Crystals that contain nickel: calculated Poisson's ratio and Young's modulus

The following table gives the Poisson's ratio and Young's modulus for 13 crystals that contain nickel. These values come from SevenNet-l3i5 calculations carried out in SevenNet.

| crystal | structure | Poisson's ratio | Young's modulus (GPa) |
|---|---|---|---|
| NiIr | P4/mmm | 0.328 | 268.3 |
| YCoNi3B | C222 | 0.330 | 162.5 |
| Y4NiPt3Sb4 | P-43m | 0.331 | 97.3 |
| CoNi4Ru3 | P2/m | 0.347 | 226.4 |
| CoNiCuGe2 | Pm | 0.353 | 134.9 |
| Zr2CoNi3Si4 | C222 | 0.359 | 156.1 |
| Ni3Pd | P6_3/mmc | 0.381 | 135.9 |
| HfNiRuSi2 | Cccm | 0.386 | 122.0 |
| Fe2CoNi | Heusler | 0.389 | 141.9 |
| Fe2Ni | Cmcm | 0.406 | 108.0 |
| V2CoNiSiGe | I2_12_12_1 | 0.414 | 110.7 |
| VFeNiGe | F-43m | 0.420 | 106.9 |
| Co2NiIrGe2 | P-4m2 | 0.421 | 81.6 |

Where the Poisson's ratio is higher, the Young's modulus is usually lower. Compared with Y4NiPt3Sb4, Fe2CoNi has a higher Poisson's ratio (0.389 against 0.331) but a higher Young's modulus (141.9 GPa against 97.3 GPa), contrary to the trend. Although their Poisson's ratio is almost equal, at 0.328 for NiIr and 0.330 for YCoNi3B, the two differ clearly in Young's modulus: 268.3 GPa against 162.5 GPa.